## Computed band gaps across crystals of space group R-3

What follows is a table of band gaps for 11 crystals of space group R-3, computed with PBEsol in the unnamed code. Mean atomic mass in the table comes from the formula, not from the calculations.

```
crystal    band gap (eV)  mean atomic mass (u)
LiNbO3              3.98                 29.57
ScCl3               3.88                 37.83
CaSnO3              3.09                 41.36
CdTiO3              3.02                 41.65
WCl6                1.70                 56.65
MnNiO3              0.80                 32.33
Br                  0.77                 79.90
Sr2CrOsO6           0.17                 51.35
Si                  0.00                 28.09
Ge                  0.00                 72.63
Ni6CuS16            0.00                 40.38
```

Band gap and mean atomic mass show no clear relation here.